## Results for crystals that contain platinum: mean nearest-neighbour distance and minimum optical phonon frequency

Using CP2K with rev-vdW-DF2, I calculated the mean nearest-neighbour distance and minimum optical phonon frequency of 11 crystals that contain platinum, and these are the values. The mean atomic mass is taken from the formula and is not an output of the calculations.

```
crystal      structure  mean atomic mass (u)  mean nearest-neighbour distance (Å)  min. optical phonon at Γ (cm⁻¹)
PtMoS4            P2/m                 69.88                                2.419                              -79
PtSnS4            P3m1                 73.67                                2.514                               30
TiPtSe2S2         P2/m                 77.50                                2.471                             -196
Pt2SnS6          P-3m1                 77.91                                2.477                               28
HfPtS4            P2/m                 83.64                                2.454                              -76
PtS2         CdI2 type                 86.40                                2.412                              292
PtSnSe2S2         P2/m                 89.31                                2.500                               92
PtSe2        CdI2 type                117.67                                2.545                              162
CaPt2      cubic Laves                143.41                                2.870                               71
PtTe2        CdI2 type                150.09                                2.745                              107
AgPt3       Cu3Au type                173.28                                2.817                              121
```

In general, where the mean nearest-neighbour distance is larger, the mean atomic mass tends to be higher too. An exception to this tendency: PtSnS4 has a mean nearest-neighbour distance of 2.514 Å, above the 2.412 Å of PtS2, but its mean atomic mass (73.67 u) is lower than that of PtS2 (86.40 u). Replacing one element by the next in its group, as in PtS2 2.412 Å, PtSe2 2.545 Å, PtTe2 2.745 Å, raises the mean nearest-neighbour distance at each step.

A reminder on reading the table: I write imaginary phonon frequencies with a minus sign, and a structure with any of them is not stable in this form.